Calculated volume per atom and elastic constant C11 of crystals with the fcc structure

This table summarises the volume per atom and elastic constant C11 of 8 crystals with the fcc structure. Each value comes from a MACE-MPA-0 calculation run in MACE 0.3.16.

```
crystal	volume per atom (Å³)	C11 (GPa)
Ir	14.342	706
Pd	15.520	171
Ti	17.390	122
Zn	15.032	93
Y	32.412	57
Ga	18.792	48
Ca	42.621	18
Li	19.995	13
```

The volume per atom ranges from 14.342 Å³ for Ir to 42.621 Å³ for Ca. As a rule, though not in every case, the elastic constant C11 is lower where the volume per atom is larger. Pd and Zn go against this tendency. Pd has the larger volume per atom (15.520 Å³ against 15.032 Å³), yet its elastic constant C11 is higher (171 GPa against 93 GPa).